### Crystals of space group Ama2: density, formation energy and band gap

For 11 crystals of space group Ama2, the table gives the density, formation energy and band gap as calculated with PBE using Quantum ESPRESSO. These calculations say nothing about whether every crystal listed can be made, and some are known only on paper.

\begin{tabular}{lrrr}
\hline
crystal & density (g/cm³) & formation energy (eV/atom) & band gap (eV) \\
\hline
BaMgS2O7 & 3.81 & -1.695 & 0.522 \\
BaMgSe2O7 & 4.77 & -1.483 & 0.377 \\
KLi2AuO2 & 4.89 & -1.088 & 1.574 \\
NbV2Al & 6.08 & -0.129 & 0.000 \\
NbV2Ga & 7.34 & -0.147 & 0.000 \\
NbV2In & 7.70 & 0.114 & 0.000 \\
TaNbN2 & 11.45 & -1.164 & 0.000 \\
TiW3 & 15.26 & 0.047 & 0.000 \\
NbW3 & 15.93 & 0.068 & 0.000 \\
W3Mo & 16.51 & 0.084 & 0.000 \\
ReW2Mo & 16.98 & 0.016 & 0.000 \\
\hline
\end{tabular}

A larger band gap mostly goes with a lower density. One exception is KLi2AuO2. It has a larger band gap than BaMgS2O7, 1.574 eV against 0.522 eV, but a higher density, 4.89 g/cm³ against 3.81 g/cm³. A mean density of 16.17 g/cm³ holds for the 4 crystals that contain tungsten, and one of 6.58 g/cm³ for the others.